Strontium-doped crystals: change in volume per atom, substitution energy and distance to the site's neighbours

The table below lists change in volume per atom, substitution energy and distance to the site's neighbours for 15 strontium-doped crystals. All values were calculated with PET-OMat-S in UPET 0.3.1.

```json
[
  {"crystal": "KNbO3", "crystal structure": "Amm2", "defect": "Sr-doped, cell of 30 atoms", "change in volume (%)": -2.43, "substitution energy (eV)": -2.2, "mean distance to neighbours (Å)": 2.8233},
  {"crystal": "CsRbSb2O6", "crystal structure": "Fm-3m", "defect": "Sr-doped, cell of 40 atoms", "change in volume (%)": 0.43, "substitution energy (eV)": -4.8, "mean distance to neighbours (Å)": 2.8119},
  {"crystal": "EuY2Se4", "crystal structure": "I-42d", "defect": "Sr-doped, cell of 28 atoms", "change in volume (%)": 1.85, "substitution energy (eV)": -0.1, "mean distance to neighbours (Å)": 3.1615},
  {"crystal": "BaH2", "crystal structure": "Pnma", "defect": "Sr-doped, cell of 24 atoms", "change in volume (%)": -2.62, "substitution energy (eV)": 0.0, "mean distance to neighbours (Å)": 2.7038},
  {"crystal": "PaNa3F8", "crystal structure": "I4/mmm", "defect": "Sr-doped, cell of 24 atoms", "change in volume (%)": 5.03, "substitution energy (eV)": -2.1, "mean distance to neighbours (Å)": 2.4812},
  {"crystal": "AcBa3", "crystal structure": "P6_3/mmc", "defect": "Sr-doped, cell of 24 atoms", "change in volume (%)": -0.65, "substitution energy (eV)": 0.0, "mean distance to neighbours (Å)": 4.2935},
  {"crystal": "BaSb2O6", "crystal structure": "P-31m", "defect": "Sr-doped, cell of 54 atoms", "change in volume (%)": -1.24, "substitution energy (eV)": 0.1, "mean distance to neighbours (Å)": 2.6715},
  {"crystal": "Ba5Al5Pb", "crystal structure": "P-6m2", "defect": "Sr-doped, cell of 33 atoms", "change in volume (%)": -0.98, "substitution energy (eV)": 0.0, "mean distance to neighbours (Å)": 3.5012},
  {"crystal": "CaPtSi3", "crystal structure": "I4mm", "defect": "Sr-doped, cell of 25 atoms", "change in volume (%)": 0.91, "substitution energy (eV)": 0.0, "mean distance to neighbours (Å)": 3.2979},
  {"crystal": "LaInPd2", "crystal structure": "P6_3/mmc", "defect": "Sr-doped, cell of 32 atoms", "change in volume (%)": 0.47, "substitution energy (eV)": 0.7, "mean distance to neighbours (Å)": 3.1910},
  {"crystal": "YN", "crystal structure": "rock salt", "defect": "Sr-doped, cell of 54 atoms", "change in volume (%)": 0.86, "substitution energy (eV)": 3.2, "mean distance to neighbours (Å)": 2.5781},
  {"crystal": "ThSc3As4", "crystal structure": "Pm-3m", "defect": "Sr-doped, cell of 32 atoms", "change in volume (%)": 0.16, "substitution energy (eV)": 1.0, "mean distance to neighbours (Å)": 2.8576},
  {"crystal": "LaY3Se4", "crystal structure": "Pm-3m", "defect": "Sr-doped, cell of 32 atoms", "change in volume (%)": 0.33, "substitution energy (eV)": 0.1, "mean distance to neighbours (Å)": 2.9219},
  {"crystal": "LaPt5", "crystal structure": "P6/mmm", "defect": "Sr-doped, cell of 36 atoms", "change in volume (%)": 0.11, "substitution energy (eV)": 1.4, "mean distance to neighbours (Å)": 3.4045},
  {"crystal": "Ac2ZnPb", "crystal structure": "Heusler", "defect": "Sr-doped, cell of 32 atoms", "change in volume (%)": 0.10, "substitution energy (eV)": -0.1, "mean distance to neighbours (Å)": 3.5301}
]
```

The substitution energy ranges from -4.8 eV for Sr-doped CsRbSb2O6 to 3.2 eV for Sr-doped YN. I see no clear relation between substitution energy and distance to the site's neighbours in this table. Split the table by whether the crystals contain oxygen. The 3 that do average -2.3 eV in substitution energy, the others 0.3 eV.